We calculated the band gaps of 10 crystals that contain scandium. The method was LDA, and the program was Quantum ESPRESSO. The results are in the table. A prior relaxation with PBEsol supplied the crystal structures. The mean atomic mass came from the formula alone, not from the calculations.

| crystal | structure | band gap (eV) | mean atomic mass (u) |
|---|---|---|---|
| KScO2 | R-3m | 3.5 | 29 |
| ScN | rock salt | 0.0 | 29 |
| ScMnO3 | P6_3/mmc | 0.0 | 30 |
| YSc4N5 | R-3m | 0.0 | 34 |
| ScTi2N | P6_3/mmc | 0.0 | 39 |
| Sc3TaO7 | C222_1 | 3.4 | 39 |
| YSc2Ga3N6 | P3m1 | 0.7 | 39 |
| ScInO3 | P3m1 | 2.1 | 42 |
| La2ScTiO6 | Fm-3m | 0.0 | 47 |
| ScTaO4 | Cmmm | 2.5 | 48 |

Among the crystals that contain oxygen, 6 in all, the band gap averaged 1.9 eV. The remaining crystals averaged 0.2 eV. Knowing the mean atomic mass did not help to predict the band gap here. The two were not clearly related. Measured band gaps are usually larger than those from LDA.